We have now completed PBE+D3(BJ) calculations in VASP for 8 point defects in crystals that contain hafnium, and the table below gives the resulting distance to the site's neighbours and change in volume per atom for each of them.

```
crystal     crystal structure                      defect  mean distance to neighbours (Å)  change in volume (%)
Hf2TiSe3S3               P3m1                     16.7% P                            2.609                −1.559
HfSe2               CdI2 type  As-doped, cell of 27 atoms                            2.642                −1.681
Hf3Se2S4                P-3m1                    6.25% As                            2.664                −0.794
ZrHf2Se4S2               P3m1                    12.5% Cl                            2.664                −0.131
HfSn3S8                  P2/m                    12.5% As                            2.785                 0.862
Hf3TeSe3S2               P3m1  Sb-doped, cell of 36 atoms                            2.881                 0.473
ZrHf3Se8                P-3m1                     12.5% I                            2.942                 2.286
ZrHf2TeSe5               P3m1  Sb-doped, cell of 36 atoms                            2.955                −0.728
```

Among these crystals, Sb-doped ZrHf2TeSe5 has the largest distance to the site's neighbours, at 2.955 Å, while Hf2TiSe3S3 with 16.7% P has the smallest, at 2.609 Å. On the whole, crystals with a larger distance to the site's neighbours also tend to have a larger change in volume per atom, although the trend is not without exceptions. This tendency does not hold everywhere. Sb-doped ZrHf2TeSe5 has a larger distance to the site's neighbours than HfSn3S8 with 12.5% As (2.955 Å against 2.785 Å), yet its change in volume per atom of −0.728 % is smaller than the 0.862 % of HfSn3S8 with 12.5% As. Although the distance to the site's neighbours of ZrHf3Se8 with 12.5% I (2.942 Å) is very close to that of Sb-doped ZrHf2TeSe5 (2.955 Å), the two differ clearly in change in volume per atom, with 2.286 % against −0.728 %.